Band gap and electron affinity of films with (010) faces

For 13 films with (010) faces I calculated the band gap and electron affinity with WC, using GPAW 26.7.0. The results are in the table. Before these runs, the structures had already been relaxed with r2SCAN.

```
crystal          crystal structure              film  band gap (eV)  electron affinity (eV)
SiGeO4(010)                   Cmmm            12.3 Å            2.5                    5.33
Ge2BiSbTe5(010)                 Cm             6.1 Å            0.9                    3.63
GaIn2P3(010)                  Imm2            12.1 Å            1.1                    3.92
GaIn2SbAs2(010)               Imm2             6.4 Å            0.2                    4.32
HfO2(010)                   Pca2_1            15.0 Å            3.7                    3.41
Si4GeSn(010)                  Imm2  18.0 Å, H-capped            0.3                    3.76
Ga3AsN2(010)                Cmc2_1             8.9 Å            1.2                    4.03
SnSiO4(010)               P2_12_12             9.8 Å            1.8                    5.15
Sr3As4(010)                   Fdd2             8.9 Å            0.7                    2.61
CdPbAsP(010)                    Cc             4.3 Å            0.9                    4.27
PbSO3(010)                  P2_1/m             8.0 Å            2.4                    3.29
ZrGeO4(010)                 P2_1/c             9.3 Å            2.9                    4.67
CuAsS(010)                    Pnma             5.6 Å            0.9                    4.00
```

Of all the crystals in the table, HfO2(010) came out with the largest band gap, 3.7 eV, while GaIn2SbAs2(010) came out with the smallest band gap, 0.2 eV. There was no clear trend between the band gap and the electron affinity in this set. For the 5 crystals that contain oxygen, the band gap averaged 2.7 eV, compared with 0.8 eV for the remaining ones.